For 11 crystals of three elements, the table reports volume per atom and density as obtained from calculations with rigid-ion Morse. These calculations were carried out in LAMMPS 22 Jul 2025. The mean atomic mass is included for reference. It is obtained from the formula rather than computed.

| crystal | structure | mean atomic mass (u) | volume per atom (Å³) | density (g/cm³) |
|---|---|---|---|---|
| TiSiO4 | P-3m1 | 23.3 | 20.0 | 1.9 |
| Mg5CoO6 | P3m1 | 23.0 | 12.0 | 3.2 |
| Sc2Ti2O7 | C2/m | 27.1 | 13.2 | 3.4 |
| ScAlO3 | Imma | 24.0 | 9.8 | 4.1 |
| CaMnO2 | Pmmm | 31.8 | 12.4 | 4.3 |
| Sc2SnO5 | Cmcm | 36.1 | 13.4 | 4.5 |
| Ca2SnO4 | I4/mmm | 37.6 | 13.7 | 4.6 |
| CaZn5O6 | P3m1 | 38.6 | 12.6 | 5.1 |
| ZnNiO2 | Cm | 39.0 | 11.8 | 5.5 |
| BaSrO2 | Imma | 64.2 | 18.9 | 5.6 |
| SnSiO4 | P2_12_12 | 35.1 | 10.1 | 5.8 |

The density ranges from 1.9 g/cm³ for TiSiO4 to 5.8 g/cm³ for SnSiO4. The data show a tendency for the density and the mean atomic mass to move together. A crystal with a higher density mostly has a higher mean atomic mass. SnSiO4 runs against this tendency when compared with CaZn5O6. Its density is higher, with 5.8 g/cm³ as opposed to 5.1 g/cm³. Its mean atomic mass, however, is lower, with 35.1 u as opposed to 38.6 u. A heavier mean atomic mass raises density, and a larger volume per atom lowers it. For CaZn5O6 the second effect dominates, with 12.6 Å³ against 10.1 Å³ for SnSiO4. It is therefore less dense than SnSiO4.